**Crystals that contain indium: elastic constant C13 and band gap**

The table below lists the elastic constant C13 and band gap of 9 crystals that contain indium, calculated with PBE+D3(BJ) in CP2K.

| crystal | C13 (GPa) | band gap (eV) |
|---|---|---|
| InTlSbN (P3m1) | 26.9 | 0.00 |
| GaIn2Sb3 (P3m1) | 24.2 | 0.00 |
| AlInBi2 (P3m1) | 21.2 | 0.00 |
| GaInSb2 (R3m) | 24.3 | 0.00 |
| AlIn2As3 (P3m1) | 32.6 | 0.15 |
| InAlSb2 (I-42d) | 36.8 | 0.57 |
| AlInS3 (P6_3/mmc) | 47.3 | 1.06 |
| GaInO3 (P6_3/mmc) | 123.4 | 1.28 |
| AlInP2 (R3m) | 41.4 | 1.36 |

A higher elastic constant C13 mostly went together with a larger band gap. AlInS3 and AlInP2 went against this trend. AlInS3 had the higher elastic constant C13 of the two (47.3 GPa against 41.4 GPa), yet its band gap was smaller: 1.06 eV against 1.36 eV.